### Mean nearest-neighbour distance and surface energy of films with (100) faces

Calculated values of mean nearest-neighbour distance and surface energy for 9 films with (100) faces follow. All runs used PBEsol in Quantum ESPRESSO.

\begin{tabular}{lrrrr}
\hline
crystal & crystal structure & film & mean nearest-neighbour distance (Å) & surface energy (J/m²) \\
\hline
PdSeS(100) & Pca2\_1 & 11.6 Å & 2.272 & 0.648 \\
LaTeF(100) & P4/nmm & 10.6 Å & 2.652 & 0.635 \\
Sc2InN3(100) & C2/m & 6.8 Å & 2.226 & 1.072 \\
HfTiO4(100) & I-4m2 & 9.7 Å & 1.921 & 0.869 \\
Ti2O3(100) & Pnma & 15.6 Å & 1.997 & 1.569 \\
Nb2C(100) & Pnma & 5.4 Å & 2.110 & 3.392 \\
NiCu(100) & C2/m & 8.1 Å & 2.431 & 1.981 \\
Mg3Zn2O5(100) & C2/m & 12.9 Å & 2.010 & 2.662 \\
ZnCdO2(100) & Pmn2\_1 & 6.8 Å & 1.963 & 0.838 \\
\hline
\end{tabular}

The largest mean nearest-neighbour distance belongs to LaTeF(100), the smallest to HfTiO4(100). No clear trend links surface energy and mean nearest-neighbour distance across these crystals.